**Computed values for crystals of space group C2/m that contain antimony: bulk modulus, minimum optical phonon frequency, shear modulus and mean nearest-neighbour distance**

Here we turn to 12 crystals of space group C2/m that contain antimony, whose bulk modulus, minimum optical phonon frequency, shear modulus and mean nearest-neighbour distance were calculated with MACE-MPA-0. All calculations were made in MACE 0.3.16, and the table below sets out the results.

```
crystal	bulk modulus (GPa)	min. optical phonon at Γ (cm⁻¹)	shear modulus (GPa)	mean nearest-neighbour distance (Å)
TiRuSb2O6	114.55	-259.4	34.36	2.0166
Li3V2SbO6	96.17	-128.8	36.21	2.0789
GeSnSb4Te8	38.32	19.5	10.68	3.0115
Bi4SbIO4	49.53	27.0	26.08	2.5068
Bi4SbBrO4	67.20	31.0	27.55	2.5115
Na4PtRuSb4	29.79	42.2	11.17	2.8427
LaYRu4Sb4	112.03	47.2	32.49	2.7326
InCo2Sb	105.63	67.6	52.65	2.5570
Ga2Ni3Sb2	72.56	71.4	28.77	2.4330
Sr4RhSbO8	105.24	73.9	57.44	2.1477
Li2ScSbS4	49.60	75.6	26.82	2.6369
Ni3Sn2Sb2	98.37	83.7	41.06	2.6248
```

The bulk modulus tends to follow the shear modulus. Crystals whose shear modulus is higher mostly show a higher bulk modulus, though not in every case. Sr4RhSbO8 is an exception: its shear modulus is higher than that of TiRuSb2O6 (57.44 GPa against 34.36 GPa), yet its bulk modulus is lower, 105.24 GPa against 114.55 GPa. The same kind of exception appears when Ni3Sn2Sb2 is set beside LaYRu4Sb4. Here Ni3Sn2Sb2 has the higher shear modulus (41.06 GPa, compared with 32.49 GPa), and yet its bulk modulus is lower (98.37 GPa, compared with 112.03 GPa). The bulk modulus spans a range from 29.79 GPa for Na4PtRuSb4 up to 114.55 GPa for TiRuSb2O6. The reader should read any negative entry in the table as an imaginary frequency, and an imaginary frequency means that the structure, as given, is not stable.